For 11 crystals that contain lanthanum, the formation energy and band gap were calculated with AM05 in SIESTA 5.4.2. The results follow.

```
crystal             formation energy (eV/atom)  band gap (eV)
LaHg (CsCl type)                       -0.5346            0.0
LaAl3Hg (I4mm)                         -0.4775            0.0
LaCu5 (P6/mmm)                         -0.1071            0.0
Li3La (Cu3Au type)                      0.3000            0.0
LaFe2As2 (I4/mmm)                      -0.6456            0.0
SrLa (Cmmm)                             0.1221            0.0
KLaZrTiO6 (I-4)                        -3.2591            2.6
LaMg2NbO6 (C2/m)                       -2.7732            2.9
LaAlO3 (I4/mcm)                        -3.3504            3.5
BaLa2Cl8 (C2/m)                        -2.4779            3.8
LaAlO3 (R-3c)                          -3.3506            3.9
```

A larger band gap generally goes with a lower formation energy. BaLa2Cl8 and KLaZrTiO6 depart from this. BaLa2Cl8 has the larger band gap (3.8 eV against 2.6 eV), yet its formation energy is higher (-2.4779 eV/atom against -3.2591 eV/atom).